Minimum direct gaps across crystals of four elements

This table holds calculated values of the minimum direct gaps for 15 crystals of four elements. The calculations were done in GPAW at the GLLB-SC level. All structures had first been relaxed with r2SCAN+D3(BJ), and the calculations were then done on those structures. The mean atomic mass is simply worked out from the formula, so it is not a result of the calculations.

```
crystal,mean atomic mass (u),minimum direct gap (eV)
InSbTe2Se (R3m),114,0.57
Bi3SbTe5S (Cm),142,0.70
Sb4Te2Se3S (Cm),101,0.83
Hf2TiSe3S3 (Cm),82,0.83
TiSn3Se4S4 (P-3m1),71,0.92
HfPtSe2S2 (Pm),99,1.26
GaIn5Se4S2 (Cm),85,1.27
PtSn3Se2S6 (Cm),75,1.36
Mo4Te2SeS5 (Cm),73,1.43
Ga3InSe3S (P3m1),74,1.46
W3MoTe2S6 (Pm),91,1.67
WMo3Se6S2 (Cm),84,1.68
AgCNO (Cmcm),37,3.70
CdMoTeO6 (P-42_1m),48,4.82
AgCNO (P2_1/m),37,4.99
```

Crystals with a larger minimum direct gap mostly have a lower mean atomic mass, although this is a tendency rather than a strict rule. An exception appears with W3MoTe2S6 and TiSn3Se4S4. The mean atomic mass of W3MoTe2S6 is higher (91 u, against 71 u for TiSn3Se4S4), even though W3MoTe2S6 has the larger minimum direct gap (1.67 eV, against 0.92 eV). We see the same kind of departure when comparing WMo3Se6S2 with Mo4Te2SeS5. Here WMo3Se6S2 has the larger minimum direct gap, 1.68 eV as opposed to 1.43 eV, and yet its mean atomic mass (84 u) is higher than that of Mo4Te2SeS5 (73 u). The 3 crystals that contain oxygen have a mean minimum direct gap of 4.50 eV, while the others have a mean of 1.17 eV. AgCNO (P2_1/m) has the largest minimum direct gap of the table, 4.99 eV. At the other end is InSbTe2Se, with 0.57 eV.